## Calculated minimum direct gap, electron affinity and ionisation energy of films that contain aluminium

Calculated minimum direct gap, electron affinity and ionisation energy for 10 films that contain aluminium are given in the table. The calculations used HSE06 as implemented in VASP. The geometries used here come from an earlier relaxation with PBE.

```
crystal           crystal structure    film  minimum direct gap (eV)  electron affinity (eV)  ionisation energy (eV)
AlP(110)                zinc blende   3.9 Å                      3.3                   3.479                    6.57
AlB3N4(11-20)                  P3m1   5.4 Å                      3.8                   2.639                    6.31
Al4SbAsP2(11-20)                R3m   4.1 Å                      2.6                   3.480                    6.11
AlIn2P3(11-20)                 P3m1   4.1 Å                      2.9                   3.356                    6.07
Al2AsP(11-20)                  P3m1   9.9 Å                      2.5                   3.663                    6.02
AlAs(110)               zinc blende  12.2 Å                      2.3                   4.085                    5.80
Al2PN(11-20)                    R3m   6.9 Å                      2.2                   3.591                    5.79
GaAlAs2(11-20)                  R3m   6.1 Å                      1.1                   4.687                    5.61
Al2CS(11-20)                    R3m   5.2 Å                      0.8                   4.087                    4.85
Al2CO(010)                     Ima2   7.8 Å                      1.5                   3.299                    4.80
```

There is a general tendency for the minimum direct gap to be larger in crystals whose ionisation energy is higher, with some departures. One departure from the trend: AlP(110) has a higher ionisation energy than AlB3N4(11-20) (6.57 eV versus 6.31 eV), while its minimum direct gap is smaller (3.3 eV versus 3.8 eV). At the upper end of the minimum direct gap values is AlB3N4(11-20) with 3.8 eV. At the lower end is Al2CS(11-20) with 0.8 eV.